# Numerical experiment: Young's modulus, density and Poisson's ratio of crystals of space group R-3m

The table lists the Young's modulus, density and Poisson's ratio of 13 crystals of space group R-3m, all calculated with MACE-MPA-0 in MACE.

| crystal | Young's modulus (GPa) | density (g/cm³) | Poisson's ratio |
|---|---|---|---|
| Ag2ICl | 16.4 | 6.1 | 0.42 |
| KGdTe2 | 39.0 | 5.1 | 0.26 |
| RhPb | 56.2 | 12.7 | 0.38 |
| Cd2SeS | 73.5 | 6.3 | 0.31 |
| MgTl2N2 | 84.2 | 9.5 | 0.33 |
| Ga2AsP | 106.0 | 5.7 | 0.29 |
| Fe4Pd | 167.7 | 8.6 | 0.33 |
| YInN2 | 183.0 | 6.9 | 0.28 |
| Fe2Ni3 | 199.5 | 8.4 | 0.31 |
| HfGeO4 | 213.2 | 8.6 | 0.34 |
| YSc2Ga2N5 | 215.0 | 5.7 | 0.30 |
| Hf5CO4 | 234.9 | 13.6 | 0.34 |
| ZrHfO4 | 247.1 | 8.3 | 0.33 |

On the whole, the density is higher where the Poisson's ratio is higher. A departure from this is found for Ag2ICl and MgTl2N2. Although the Poisson's ratio of Ag2ICl is higher (0.42 versus 0.33), its density is lower (6.1 g/cm³ versus 9.5 g/cm³). The Poisson's ratio ranges from 0.26 for KGdTe2 to 0.42 for Ag2ICl.